For 6 crystals that contain aluminium, I ran LDA calculations in FLEUR and collected the densities of states near the Fermi level in the table below. The crystal structures were relaxed with PBEsol beforehand, and these calculations use those geometries. The mean atomic mass column needs no calculation, since it is fixed by the formula.

```
crystal	structure	DOS within 0.2 eV of the Fermi level (states/eV per atom)	mean atomic mass (u)
La6ZnAlC2	P4/mmm	1.08	95.0
AlCuIrRu	P4mm	0.86	96.0
AlIn2As3	P-3m1	0.51	80.2
Ti2Al3RhRu4	P4mm	0.47	68.4
Al2AsP	R-3m	0.32	40.0
AlGaSbN	Pmm2	0.31	58.1
```

There is a tendency for the density of states near the Fermi level to be higher where the mean atomic mass is higher. AlCuIrRu and La6ZnAlC2 go against this: the mean atomic mass of AlCuIrRu is higher (96.0 u against 95.0 u), yet its density of states near the Fermi level is lower (0.86 states/eV per atom against 1.08 states/eV per atom). AlGaSbN sits at the low end with a density of states near the Fermi level of 0.31 states/eV per atom, and La6ZnAlC2 at the high end with 1.08 states/eV per atom. Not all of these crystals are necessarily possible to make, and calculations like these cannot decide that. Some exist only on paper.